Volume per atom and lattice thermal conductivity at 300 K in crystals that contain palladium

What follows is a table of volume per atom and lattice thermal conductivity at 300 K for 7 crystals that contain palladium, all of it calculated with PET-MAD-S 1.6+D3(BJ) in UPET 0.3.1.

```
crystal      structure  volume per atom (Å³)  lattice thermal conductivity at 300 K (W/(m K))
PdO2         CdI2 type                 11.12                                            135.2
HfPdSn    half-Heusler                 20.71                                             19.2
ZrPdSn    half-Heusler                 21.06                                             17.6
TiPdSn    half-Heusler                 19.30                                             15.9
K2PdCl4         P4/mmm                 28.05                                              1.0
Rb2PdCl4        P4/mmm                 31.27                                              0.9
Cs2PdCl4        P4/mmm                 36.10                                              0.8
```

As a rule of thumb, the lattice thermal conductivity at 300 K and the volume per atom pull in opposite directions here: where the lattice thermal conductivity at 300 K is higher, the volume per atom tends to be smaller. HfPdSn and TiPdSn break the pattern. With 19.2 W/(m K), HfPdSn has the higher lattice thermal conductivity at 300 K (against 15.9 W/(m K) for TiPdSn), while its volume per atom of 20.71 Å³ is larger than the 19.30 Å³ of TiPdSn. If I separate the 3 crystals that contain chlorine from the others, their mean lattice thermal conductivity at 300 K comes to 0.9 W/(m K), compared with 47.0 W/(m K). In the series TiPdSn 15.9 W/(m K), ZrPdSn 17.6 W/(m K), HfPdSn 19.2 W/(m K), one element is replaced by its heavier neighbour in the same group each time, and the lattice thermal conductivity at 300 K goes up each time.